Calculated energy above the bulk and mean nearest-neighbour distance for single layers

The energy above the bulk and mean nearest-neighbour distance of 11 single layers follow. They were calculated with VASP 6.6.1, using rev-vdW-DF2.

```json
[
  {"crystal": "In2BiAs", "energy above the bulk (J/m²)": 0.67, "mean nearest-neighbour distance (Å)": 2.8676},
  {"crystal": "MnCl2", "energy above the bulk (J/m²)": 0.21, "mean nearest-neighbour distance (Å)": 2.5306},
  {"crystal": "CoC2S2N2", "energy above the bulk (J/m²)": 0.26, "mean nearest-neighbour distance (Å)": 1.4065},
  {"crystal": "Cr3InCl4O4", "energy above the bulk (J/m²)": 0.21, "mean nearest-neighbour distance (Å)": 2.1204},
  {"crystal": "ScSb3Te2Se4", "energy above the bulk (J/m²)": 0.37, "mean nearest-neighbour distance (Å)": 2.8160},
  {"crystal": "CeTe3", "energy above the bulk (J/m²)": 0.35, "mean nearest-neighbour distance (Å)": 3.1818},
  {"crystal": "InSbTe3", "energy above the bulk (J/m²)": 0.38, "mean nearest-neighbour distance (Å)": 2.9814},
  {"crystal": "NbS2", "energy above the bulk (J/m²)": 0.40, "mean nearest-neighbour distance (Å)": 2.4772},
  {"crystal": "ReWMoS6", "energy above the bulk (J/m²)": 0.41, "mean nearest-neighbour distance (Å)": 2.3920},
  {"crystal": "ReSnS4", "energy above the bulk (J/m²)": 0.86, "mean nearest-neighbour distance (Å)": 2.3118},
  {"crystal": "Fe2AsPSe6", "energy above the bulk (J/m²)": 0.36, "mean nearest-neighbour distance (Å)": 2.3146}
]
```

The mean nearest-neighbour distance is largest for CeTe3, 3.1818 Å, and smallest for CoC2S2N2, 1.4065 Å. No consistent relation between the energy above the bulk and the mean nearest-neighbour distance appears in this set.